Crystals of space group P4/nmm compared by basal-plane product of resistivity and mean free path, Fermi velocity and lattice parameter c

The following values of the basal-plane product of resistivity and mean free path, Fermi velocity and lattice parameter c refer to 6 crystals of space group P4/nmm and were obtained from PBE+D3(BJ) calculations performed with VASP.

| crystal | basal-plane product of resistivity and mean free path (×10⁻¹⁶ Ω m²) | mean Fermi velocity (×10⁵ m/s) | c (Å) |
|---|---|---|---|
| InP | 29.6 | 3.800 | 4.1828 |
| InAs | 32.0 | 5.092 | 4.3977 |
| NiS | 5.9 | 3.363 | 4.4808 |
| CoS | 7.8 | 3.054 | 4.6858 |
| InSb | 22.9 | 6.338 | 4.7110 |
| FeS | 12.9 | 3.109 | 4.8514 |

In general, a higher Fermi velocity goes together with a larger basal-plane product of resistivity and mean free path in this set, although the relation is not strict. NiS and CoS illustrate that the relation is not strict: NiS has the higher Fermi velocity of the two (3.363 ×10⁵ m/s against 3.054 ×10⁵ m/s), yet the smaller basal-plane product of resistivity and mean free path (5.9 ×10⁻¹⁶ Ω m² against 7.8 ×10⁻¹⁶ Ω m²). The basal-plane product of resistivity and mean free path ranges from 5.9 ×10⁻¹⁶ Ω m² for NiS to 32.0 ×10⁻¹⁶ Ω m² for InAs.